**Computed ionisation energy, electron affinity and band gap of selected films that contain gallium**

Calculated values of ionisation energy, electron affinity and band gap are given below for 8 films that contain gallium. All were obtained with MS2 in GPAW 26.7.0. Relaxation of the structures had been carried out beforehand with PBE.

| crystal | crystal structure | film | ionisation energy (eV) | electron affinity (eV) | band gap (eV) |
|---|---|---|---|---|---|
| NaGaSe2(101) | I4/mcm | 9.9 Å | 5.600 | 3.26 | 2.3 |
| LiGaSe2(11-20) | R3m | 4.1 Å | 6.523 | 3.51 | 3.0 |
| GaInAs2(11-20) | R3m | 4.2 Å | 5.346 | 3.63 | 1.7 |
| GaAs(110) | zinc blende | 4.1 Å | 5.418 | 3.72 | 1.7 |
| AlGa3As2P2(010) | Cm | 8.0 Å | 5.506 | 4.09 | 1.4 |
| GaP(110) | zinc blende | 15.6 Å | 5.579 | 4.18 | 1.4 |
| Ga4As3P(010) | Cm | 6.0 Å | 5.306 | 4.82 | 0.5 |
| GaAlAs2(11-20) | R3m | 6.1 Å | 5.414 | 4.90 | 0.5 |

The band gap and the electron affinity tend to move in opposite directions, a larger band gap usually being accompanied by a smaller electron affinity. The tendency does not hold for LiGaSe2(11-20) compared with NaGaSe2(101). With band gap values of 3.0 eV and 2.3 eV, their electron affinities are 3.51 eV and 3.26 eV, so the electron affinity of LiGaSe2(11-20) is larger. Among the 5 crystals that contain arsenic, the band gap averages 1.2 eV, against 2.2 eV among the others.